# Crystals of space group Cc and their band gap and volume per atom

The band gap and volume per atom of 13 crystals of space group Cc follow. They were calculated with SIESTA, using PBEsol.

| crystal | band gap (eV) | volume per atom (Å³) |
|---|---|---|
| Hf2N2O | 2.31 | 12.364 |
| TiSiN2O | 2.49 | 14.118 |
| RuWN2 | 0.00 | 10.425 |
| MgCd3Te4 | 1.23 | 33.721 |
| Cu2GeSe3 | 0.00 | 22.000 |
| InCuTeS | 0.23 | 25.082 |
| AlGaTeS2 | 1.85 | 25.174 |
| TiAl2WSn2 | 0.00 | 19.832 |
| Al2Ga2CO4 | 3.24 | 13.193 |
| WMoN2 | 0.00 | 9.980 |
| TiAlWSn3 | 0.00 | 20.451 |
| WSnO5 | 1.54 | 12.095 |
| PdAsP | 0.41 | 18.009 |

Sorting by volume per atom gives no clear order in the band gap. InCuTeS and AlGaTeS2 have nearly the same volume per atom: 25.082 Å³ and 25.174 Å³. Their band gap differs clearly: 0.23 eV and 1.85 eV.